Films with (001) faces and their surface energy and ionisation energy

Calculations with PBE in VASP provided the surface energy and ionisation energy for the 6 films with (001) faces in the following table.

| crystal | crystal structure | film | surface energy (J/m²) | ionisation energy (eV) |
|---|---|---|---|---|
| CaC2(001) | Cmcm | 9.5 Å | 0.9 | 2.180 |
| BaO2(001) | I4/mmm | 3.5 Å | 0.2 | 4.261 |
| CdAs(001) | Pbca | 12.3 Å | 0.3 | 4.480 |
| TlCl(001) | rock salt | 9.8 Å | 0.1 | 5.601 |
| CdSnO3(001) | C2/m | 7.2 Å | 0.8 | 7.569 |
| MgTiO3(001) | C2/m | 11.8 Å | 0.7 | 7.981 |

For surface energy, the extremes are CaC2(001) with 0.9 J/m² and TlCl(001) with 0.1 J/m². No clear connection between ionisation energy and surface energy appears in these data.